This table gathers 12 crystals of space group P-6m2 and gives the density of states near the Fermi level and volume per atom of each, as optB86b-vdW predicts them in VASP.

```
crystal     DOS within 0.2 eV of the Fermi level (states/eV per atom)  volume per atom (Å³)
TaNb3N4                                                         0.081                10.966
W3Mo2C5                                                         0.178                10.427
VMoN2                                                           0.415                 9.270
HgSiN2                                                          0.460                14.775
In2Ni3Cu                                                        0.484                15.836
In2Ni3Sn                                                        0.524                17.172
Zr5C2N3                                                         0.527                12.745
TaWTe2Se2                                                       0.559                23.625
NbFeSe2S2                                                       0.695                18.829
In2Ni3Pd                                                        0.868                16.215
NbFeTe2Se2                                                      0.962                22.634
NbTeS                                                           1.207                22.478
```

NbTeS has the highest density of states near the Fermi level in the table, 1.207 states/eV per atom, while TaNb3N4 has the lowest, 0.081 states/eV per atom. Crystals with a higher density of states near the Fermi level mostly have a larger volume per atom as well. With a density of states near the Fermi level of 0.415 states/eV per atom, VMoN2 outranks TaNb3N4 at 0.081 states/eV per atom. Its volume per atom, however, comes out smaller: 9.270 Å³ for VMoN2 against 10.966 Å³ for TaNb3N4. Split the table in two: 3 crystals contain tellurium and average a density of states near the Fermi level of 0.909 states/eV per atom, and the remaining ones average 0.470 states/eV per atom.